For 11 crystals that contain iridium, the mean nearest-neighbour distance and formation energy given below were calculated with PBE, using CP2K 2026.2.

| crystal | structure | mean nearest-neighbour distance (Å) | formation energy (eV/atom) |
|---|---|---|---|
| ScZrIr4 | F-43m | 2.762 | -0.712 |
| AgIr | WC type | 2.747 | 0.403 |
| Rh3Ir | Cu3Au type | 2.718 | 0.002 |
| Al3Ir | P-6m2 | 2.642 | -0.280 |
| Al4NiIr2Ru | Pmmm | 2.571 | -0.810 |
| GaIr2As | P-6m2 | 2.560 | -0.119 |
| Ir3Ru2Si10 | I4/mmm | 2.472 | -0.329 |
| Ir3RuSi8 | C2/m | 2.466 | -0.412 |
| CaIrS2O | Cmcm | 2.275 | -1.114 |
| Ba2IrBiO6 | Fm-3m | 2.233 | -1.709 |
| TiIr3O8 | Cmmm | 1.975 | -1.329 |

The table shows a tendency for the mean nearest-neighbour distance to rise with the formation energy. Although GaIr2As has a higher formation energy than ScZrIr4 (-0.119 eV/atom and -0.712 eV/atom), its mean nearest-neighbour distance of 2.560 Å is smaller than the 2.762 Å of ScZrIr4. The largest and smallest values of the mean nearest-neighbour distance are those of ScZrIr4 (2.762 Å) and TiIr3O8 (1.975 Å).